Crystals that contain indium: calculated minimum direct gaps

The table lists 12 crystals that contain indium with their minimum direct gaps, calculated with PBEsol in FLEUR. A relaxation with r2SCAN preceded these calculations and fixed the structures. The mean atomic mass is not a result of the calculations. It follows from the formula.

```
crystal           mean atomic mass (u)  minimum direct gap (eV)
YInCO (P6_3mc)                    57.9                     1.06
AlGaInN3 (Imm2)                   42.3                     1.27
InF3 (R-3c)                       43.0                     4.19
YInN2 (C2/m)                      57.9                     1.34
Rb2KInF6 (Fm-3m)                  43.9                     5.49
ScIn3Bi2N6 (C2)                   74.3                     0.50
AlInAs2 (R3m)                     72.9                     0.47
Sc2In2P3F3 (C2)                   46.9                     0.53
AlIn3N4 (C2/m)                    53.4                     1.20
AlInO3 (Imma)                     38.0                     1.92
InAuS2 (R-3m)                     94.0                     0.89
InAlSb2 (I-42d)                   96.3                     0.46
```

Of all entries, Rb2KInF6 has the largest minimum direct gap (5.49 eV) and InAlSb2 has the smallest (0.46 eV). Crystals with a higher mean atomic mass mostly have a smaller minimum direct gap. YInN2 and Sc2In2P3F3 go against this tendency: YInN2 has the higher mean atomic mass (57.9 u against 46.9 u), yet its minimum direct gap, 1.34 eV, is larger than that of Sc2In2P3F3, 0.53 eV. The 3 crystals that contain fluorine have a mean minimum direct gap of 3.40 eV, the others one of 1.01 eV.